**Comparing maximum atomic spin moment and gap between filled and empty levels among point defects in crystals that contain calcium**

The following table gives calculated values for the maximum atomic spin moment and gap between filled and empty levels of 12 point defects in crystals that contain calcium. The calculations were carried out in CP2K with PBE. All structures had been relaxed beforehand, using r2SCAN.

| crystal | crystal structure | defect | max. spin moment of an atom (μB) | gap between filled and empty levels (eV) |
|---|---|---|---|---|
| CaMo2PbO8 | I-4 | H interstitial, cell of 25 atoms | 0.9 | 0.45 |
| SrCaO2 | R-3m | P-doped, cell of 28 atoms | 0.8 | 0.00 |
| RbCa2AsSe | I-4m2 | P-doped, cell of 25 atoms | 0.8 | 0.00 |
| Ca3CdO4 | Cmmm | P-doped, cell of 32 atoms | 0.7 | 0.00 |
| CaBr2 | P4_2/mnm | Cu interstitial, cell of 25 atoms | 0.7 | 0.18 |
| CaF2 | fluorite | H interstitial, cell of 25 atoms | 0.7 | 3.38 |
| CaMgF4 | I4_1md | Au-doped, cell of 24 atoms | 0.7 | 0.67 |
| CaTe2 | Pa-3 | As-doped, cell of 24 atoms | 0.6 | 0.00 |
| CaSeO4 | I4_1/a | H-doped, cell of 24 atoms | 0.6 | 0.95 |
| CaMg3H8 | Immm | H vacancy (next to 1 Ca, 1 H and 2 Mg), cell of 23 atoms | 0.4 | 0.16 |
| CaH2 | Pnma | H interstitial, cell of 25 atoms | 0.2 | 0.30 |
| CaCO3 | R-3c | Ca vacancy, cell of 39 atoms | 0.2 | 0.00 |

In this table, gap between filled and empty levels and maximum atomic spin moment show no clear relation to each other.